The table lists minimum direct gaps for 15 crystals that contain tantalum, calculated with LAK in VASP. All crystal structures had first been relaxed with r2SCAN. The mean atomic mass is not a calculated result. It follows from the formula.

```
crystal       structure  minimum direct gap (eV)  mean atomic mass (u)
Sr2TaInO6        P2_1/c                    5.158                 56.70
LaTaO4             P2/c                    4.859                 63.98
La2TaNbO8            C2                    4.563                 56.64
Sc2TaNbO8            P2                    4.304                 40.98
Ta2O5              C2/c                    4.004                 63.13
Ta2O5              Cmmm                    3.530                 63.13
Ba2TaBiO6           R-3                    3.201                 76.06
LaTaSn2O6           R-3                    3.150                 65.33
Na2TaNbO6          Pmm2                    2.903                 41.58
TaNbO5             P2/m                    2.369                 50.55
ScTaSn2O6        P4/mmm                    2.160                 55.93
NaLiTa2S6          Amm2                    2.032                 58.42
TaFeSb     half-Heusler                    1.852                119.52
TaNb2VO10            Pm                    1.633                 41.26
YTaNi2Sn2           R3m                    1.028                104.11
```

Mean atomic mass and minimum direct gap are not clearly related in these data. The largest minimum direct gap belongs to Sr2TaInO6 (5.158 eV), the smallest to YTaNi2Sn2 (1.028 eV). With almost equal mean atomic masses, 56.64 u and 55.93 u, La2TaNbO8 and ScTaSn2O6 still differ clearly in minimum direct gap: 4.563 eV against 2.160 eV. For the 12 crystals that contain oxygen, the mean minimum direct gap comes to 3.486 eV. The remaining crystals give 1.637 eV.